Crystals of three elements compared by density of states near the Fermi level and volume per atom

VASP calculations with PBE gave the density of states near the Fermi level and volume per atom of the 13 crystals of three elements in the table.

\begin{tabular}{lrrr}
\hline
crystal & structure & DOS within 0.2 eV of the Fermi level (states/eV per atom) & volume per atom (Å³) \\
\hline
In4AuSb5 & Cm & 0.38 & 35.13 \\
SrMn2Si2 & P4mm & 0.57 & 22.88 \\
Au6TeC & P-6m2 & 0.39 & 19.94 \\
Ti2HgO2 & P4mm & 0.82 & 18.03 \\
AlAgAu4 & P-6m2 & 0.29 & 17.57 \\
CaV2C2 & P4mm & 0.64 & 15.89 \\
TiAl3Ir2 & P-3m1 & 0.63 & 15.19 \\
IrWO6 & P4/mmm & 0.41 & 13.79 \\
HfNi2Si2 & I4/mmm & 0.52 & 13.64 \\
Nb2Mo4N3 & C2/m & 0.63 & 12.74 \\
Nb2CN & Pmm2 & 0.55 & 11.23 \\
TaNb3N4 & Cmmm & 0.46 & 10.80 \\
Al3B5C & Amm2 & 0.17 & 8.70 \\
\hline
\end{tabular}

Here the density of states near the Fermi level gives no clear indication of the volume per atom.